Selected crystals of space group Pbcn: calculated lattice parameter c and band gap

Values of lattice parameter c and band gap are given for 7 crystals of space group Pbcn. They were obtained from PBE calculations run in the unnamed code.

| crystal | c (Å) | band gap (eV) |
|---|---|---|
| SnO2 | 5.31 | 0.99 |
| TiO2 | 4.92 | 2.62 |
| Al2O3 | 4.99 | 5.31 |
| TaBiO4 | 5.22 | 2.99 |
| BiVO4 | 5.39 | 2.50 |
| BiPO4 | 5.27 | 3.24 |
| SnS2 | 6.43 | 0.00 |

The band gap ranges from 0.00 eV for SnS2 to 5.31 eV for Al2O3. Crystals with a larger band gap tend to have a smaller lattice parameter c. A deviation: BiPO4 has band gap 3.24 eV and lattice parameter c 5.27 Å, while TiO2 has band gap 2.62 eV and lattice parameter c 4.92 Å. Although the band gap of BiPO4 is larger, its lattice parameter c is larger.

Calculated with PBE, a band gap is usually smaller than the measured one.